## Calculated density of states near the Fermi level, degree of spin polarisation near the Fermi level and net spin moment per atom of crystals that contain nickel

Listed below are the density of states near the Fermi level, degree of spin polarisation near the Fermi level and net spin moment per atom of 12 crystals that contain nickel. All values were obtained from PBEsol calculations in CP2K. Structural relaxation was carried out beforehand with PBE.

| crystal | structure | DOS within 0.2 eV of the Fermi level (states/eV per atom) | degree of spin polarisation (%) | net moment per atom (μB) |
|---|---|---|---|---|
| Mn2ZnNi | P4/mmm | 0.70 | 42.10 | 1.96 |
| Fe5Ni3 | Cmmm | 0.78 | 56.10 | 1.92 |
| MnFeNiPd | Pmmm | 0.97 | 58.47 | 1.91 |
| Ni3Pt | Cu3Au type | 1.56 | 72.55 | 0.62 |
| Ni2Pd | P6_3/mmc | 2.01 | 80.82 | 0.60 |
| Ni2Pd | CdI2 type | 1.69 | 77.55 | 0.59 |
| NiPd | WC type | 2.00 | 83.15 | 0.58 |
| AlNi6Ru | P4/mmm | 1.04 | 23.64 | 0.49 |
| ScNi5 | P6/mmm | 0.97 | 33.75 | 0.26 |
| HfCoNiSi2 | I-4m2 | 0.57 | 3.72 | 0.15 |
| Cs2TlNiF6 | Fm-3m | 0.30 | 77.07 | 0.11 |
| Y2TiNiO6 | P4/mmm | 0.19 | 5.43 | 0.05 |

The density of states near the Fermi level tends to increase with the degree of spin polarisation near the Fermi level: crystals whose degree of spin polarisation near the Fermi level is higher mostly have a higher density of states near the Fermi level. One deviation concerns Cs2TlNiF6 and AlNi6Ru: with 77.07 % against 23.64 %, Cs2TlNiF6 has the higher degree of spin polarisation near the Fermi level, yet its density of states near the Fermi level, 0.30 states/eV per atom, is lower than the 1.04 states/eV per atom of AlNi6Ru.

The calculations give no information on the synthesizability of all of these crystals. Several exist only as computed structures.